The data set covers 10 point defects in crystals that contain oxygen. For each crystal it gives maximum atomic spin moment and distance to the site's neighbours, calculated with HSE06 using the unnamed plane-wave code.

```json
[
  {"crystal": "Y2Si2O7", "crystal structure": "C2/m", "defect": "Fe-doped, cell of 33 atoms", "max. spin moment of an atom (μB)": 3.2, "mean distance to neighbours (Å)": 1.7607},
  {"crystal": "MoO3", "crystal structure": "P2_1/c", "defect": "Ir-doped, cell of 32 atoms", "max. spin moment of an atom (μB)": 1.0, "mean distance to neighbours (Å)": 1.8546},
  {"crystal": "WO3", "crystal structure": "P4/ncc", "defect": "Rh-doped, cell of 32 atoms", "max. spin moment of an atom (μB)": 1.1, "mean distance to neighbours (Å)": 1.8640},
  {"crystal": "LuVO4", "crystal structure": "I4_1/amd", "defect": "4.17% P", "max. spin moment of an atom (μB)": 0.4, "mean distance to neighbours (Å)": 2.1046},
  {"crystal": "TiO2", "crystal structure": "I4_1/amd", "defect": "Y-doped, cell of 54 atoms", "max. spin moment of an atom (μB)": 0.2, "mean distance to neighbours (Å)": 2.1700},
  {"crystal": "BiFeO3", "crystal structure": "R3c", "defect": "As-doped, cell of 40 atoms", "max. spin moment of an atom (μB)": 4.1, "mean distance to neighbours (Å)": 2.1928},
  {"crystal": "La2MgHfO6", "crystal structure": "P2_1/c", "defect": "8.33% N", "max. spin moment of an atom (μB)": 0.7, "mean distance to neighbours (Å)": 2.3399},
  {"crystal": "Y2O3", "crystal structure": "Ia-3", "defect": "Pb-doped, cell of 40 atoms", "max. spin moment of an atom (μB)": 0.2, "mean distance to neighbours (Å)": 2.3590},
  {"crystal": "PbTiO3", "crystal structure": "P4mm", "defect": "Ge-doped, cell of 30 atoms", "max. spin moment of an atom (μB)": 0.5, "mean distance to neighbours (Å)": 2.4369},
  {"crystal": "SrTiO3", "crystal structure": "I4/mcm", "defect": "Rh-doped, cell of 40 atoms", "max. spin moment of an atom (μB)": 2.4, "mean distance to neighbours (Å)": 2.7342}
]
```

The distance to the site's neighbours ranges from 1.7607 Å for Fe-doped Y2Si2O7 to 2.7342 Å for Rh-doped SrTiO3. Knowing the maximum atomic spin moment of a crystal here says little about its distance to the site's neighbours. For the 3 crystals that contain titanium, the distance to the site's neighbours averages 2.4470 Å. For all others it averages 2.0679 Å.